For 8 crystals that contain indium, we calculated the Debye temperature, volume per atom, Poisson's ratio and Young's modulus. The calculations used PBEsol and were carried out in the unnamed code.

| crystal | structure | elastic Debye temperature (K) | volume per atom (Å³) | Poisson's ratio | Young's modulus (GPa) |
|---|---|---|---|---|---|
| AlIn3N4 | R3m | 426.58 | 14.2 | 0.3208 | 158 |
| In2Ru | P4/mmm | 318.31 | 20.7 | 0.2786 | 157 |
| AlIn3As3N | P3m1 | 263.58 | 23.4 | 0.3207 | 73 |
| GaInAs2 | P-4m2 | 274.67 | 25.4 | 0.2749 | 83 |
| In3AsP2 | Imm2 | 273.38 | 26.3 | 0.2925 | 78 |
| In2CuBiSe2 | I-4m2 | 166.18 | 28.3 | 0.3663 | 40 |
| InAgTeSe | Pmm2 | 164.88 | 30.0 | 0.3708 | 38 |
| Cs2InCuO2 | C2/m | 115.52 | 30.3 | 0.3333 | 13 |

Of all the crystals here, AlIn3N4 has the highest Young's modulus, at 158 GPa. Cs2InCuO2 has the lowest, at 13 GPa. The order by Debye temperature and the order by Young's modulus are identical.